This entry collects 8 crystals that contain selenium. For each one, the bulk modulus, formation energy, density and Young's modulus were calculated with PET-OMat-S, and the runs were done in UPET.

```
crystal     structure  bulk modulus (GPa)  formation energy (eV/atom)  density (g/cm³)  Young's modulus (GPa)
Na3SrYSe4       P-43m               30.36                     -1.2794            3.146                     24
Cd3SeS2          P3m1               49.76                     -0.6329            4.859                     45
Ni2SeS          P-6m2              118.54                     -0.2394            6.583                     47
GaCuHg2Se4        I-4               50.13                     -0.3319            6.697                     52
InHgPSe           R3m               48.07                     -0.2224            6.226                     57
MgPb4SeS4          Cm               48.15                     -0.6823            6.811                     66
Li4SeS           R-3m               37.86                     -1.3109            2.303                     66
Zn4TeSe2S        Aem2               53.90                     -0.6532            4.984                     69
```

The highest Young's modulus in the table belongs to Zn4TeSe2S, at 69 GPa. At the other end, Na3SrYSe4 has the lowest Young's modulus, at 24 GPa. There is no clear trend linking the Young's modulus to the density in this set. Among these crystals, 5 contain sulfur. Their mean Young's modulus is 59 GPa, while the rest have a mean Young's modulus of 44 GPa.